# A table of maximum zone-centre phonon frequency without LO shift and band gap for crystals of space group P-6m2 that contain nitrogen

Here are 8 crystals of space group P-6m2 that contain nitrogen, each with its maximum zone-centre phonon frequency without LO shift and band gap as calculated with rev-vdW-DF2 in VASP.

| crystal | max. phonon at Γ, no LO shift (cm⁻¹) | band gap (eV) |
|---|---|---|
| B3SbN2 | 1271.7 | 0.0 |
| SiSnN2 | 766.0 | 0.0 |
| B3AsN2 | 1400.3 | 0.0 |
| InBN2 | 884.5 | 0.0 |
| B4PN3 | 1646.1 | 0.2 |
| GaN | 710.5 | 1.3 |
| AlN | 846.7 | 1.8 |
| BN | 1344.6 | 4.3 |

Sorting by band gap leaves the maximum zone-centre phonon frequency without LO shift scattered without a visible pattern. Swapping one element for the next one down its group lowers the band gap each time: BN 4.3 eV, AlN 1.8 eV, GaN 1.3 eV.